Computed distance to the site's neighbours, maximum atomic spin moment, change in volume per atom and gap between filled and empty levels for iron-doped crystals

I computed the distance to the site's neighbours, maximum atomic spin moment, change in volume per atom and gap between filled and empty levels for 8 iron-doped crystals with rev-vdW-DF2, using VASP, and collect the results in the following table.

```
crystal,crystal structure,defect,mean distance to neighbours (Å),max. spin moment of an atom (μB),change in volume (%),gap between filled and empty levels (eV)
MgIn2Se4,R-3m,"Fe-doped, cell of 28 atoms",2.62,3.323,-0.93,0.00
Mo2SeS3,Imm2,"Fe-doped, cell of 24 atoms",2.41,1.709,-0.86,0.00
WMoTe2Se2,Pm,"Fe-doped, cell of 24 atoms",2.52,1.420,-0.93,0.11
Mo2TeSe3,P3m1,"Fe-doped, cell of 24 atoms",2.55,1.829,-0.46,0.00
WMoSeS3,Cm,"Fe-doped, cell of 24 atoms",2.36,1.737,-0.52,0.02
WMo2Te6,P3m1,"Fe-doped, cell of 36 atoms",2.65,1.962,-0.25,0.08
WMo3Te6Se2,Pmm2,"Fe-doped, cell of 24 atoms",2.65,1.840,-0.68,0.00
NiH2O2,P-3m1,"Fe-doped, cell of 45 atoms",2.11,3.678,0.97,0.03
```

In this table I find no clear relation between the gap between filled and empty levels and the change in volume per atom. Split into two groups, the table gives a mean gap between filled and empty levels of 0.05 eV for the 4 crystals that contain tungsten and 0.01 eV for all others.